Crystals with the half-Heusler structure: calculated heat capacity at 300 K, lattice parameter a and minimum optical phonon frequency

For this numerical experiment the heat capacity at 300 K, lattice parameter a and minimum optical phonon frequency of 8 crystals with the half-Heusler structure were calculated with PET-OMAD-S, using UPET 0.3.1, and the results are collected in the following table.

| crystal | isobaric heat capacity at 300 K (J/(K·mol of atoms)) | a (Å) | min. optical phonon at Γ (cm⁻¹) |
|---|---|---|---|
| TiPtSi | 22.4 | 5.841 | 254.4 |
| TiNiSn | 23.3 | 5.870 | 225.7 |
| ZrPtSi | 23.0 | 6.074 | 211.2 |
| ZrNiSn | 23.8 | 6.068 | 196.9 |
| LiInGe | 24.0 | 6.291 | 181.6 |
| ZrCoBi | 23.8 | 6.138 | 178.3 |
| HfNiSn | 23.9 | 6.043 | 170.8 |
| MgCuSn | 24.3 | 6.150 | 160.8 |

The minimum optical phonon frequency and the heat capacity at 300 K broadly move in opposite directions, so that crystals whose minimum optical phonon frequency is higher usually have a lower heat capacity at 300 K. One pair that departs from this trend is TiNiSn and ZrPtSi. Although the minimum optical phonon frequency of TiNiSn is higher (225.7 cm⁻¹ compared with 211.2 cm⁻¹), its heat capacity at 300 K of 23.3 J/(K·mol of atoms) is higher than the 23.0 J/(K·mol of atoms) found for ZrPtSi. The heat capacity at 300 K of MgCuSn, 24.3 J/(K·mol of atoms), is the highest in the set, whereas that of TiPtSi, 22.4 J/(K·mol of atoms), is the lowest. Averaged over the 4 crystals that contain tin, the heat capacity at 300 K comes to 23.8 J/(K·mol of atoms), compared with 23.3 J/(K·mol of atoms) for the others. When one element is exchanged for the next one down its group, as in TiNiSn 23.3 J/(K·mol of atoms), ZrNiSn 23.8 J/(K·mol of atoms), HfNiSn 23.9 J/(K·mol of atoms), the heat capacity at 300 K increases at each step.